This table covers 17 crystals of four elements. For each it gives net spin moment per atom and degree of spin polarisation near the Fermi level, as calculated with LDA using GPAW 26.7.0. The crystal structures used here were relaxed beforehand with r2SCAN.

| crystal | structure | net moment per atom (μB) | degree of spin polarisation (%) |
|---|---|---|---|
| Al2Ni2Cu3Ag3 | Pm | 0.001 | 5.65 |
| Al5CoNi3Cu | P4mm | 0.033 | 4.76 |
| Al2Ni2Cu3Pt3 | Pm | 0.062 | 26.11 |
| HfCoPtSi2 | Cmme | 0.064 | 9.41 |
| Al4CoPtIr2 | Cmmm | 0.066 | 5.51 |
| TiAl3Co3W | R-3m | 0.102 | 18.68 |
| NiCu2SnS4 | I-4 | 0.121 | 23.33 |
| ZrRuPb2O6 | P4/mmm | 0.130 | 3.59 |
| CoNi2Ir3Si3 | P3m1 | 0.131 | 8.99 |
| Sr2ZrRuO6 | I4/m | 0.194 | 72.95 |
| KLaRu2O6 | I-42m | 0.262 | 7.46 |
| Ba2CoMoO6 | Fm-3m | 0.300 | 99.50 |
| Cs2TiPCl | P-6m2 | 0.355 | 72.21 |
| Ba2NbFeO6 | P4/mmm | 0.389 | 42.08 |
| Ba2TaFeO6 | P4/mmm | 0.393 | 49.82 |
| MgCoPI | Pmm2 | 0.516 | 49.75 |
| MnAlSbS | R3m | 1.241 | 75.36 |

A higher degree of spin polarisation near the Fermi level goes with a larger net spin moment per atom in most cases here. Al2Ni2Cu3Pt3 and ZrRuPb2O6 go against this. The degree of spin polarisation near the Fermi level of Al2Ni2Cu3Pt3 is higher, 26.11 % against 3.59 %. Yet its net spin moment per atom is smaller, 0.062 μB against 0.130 μB.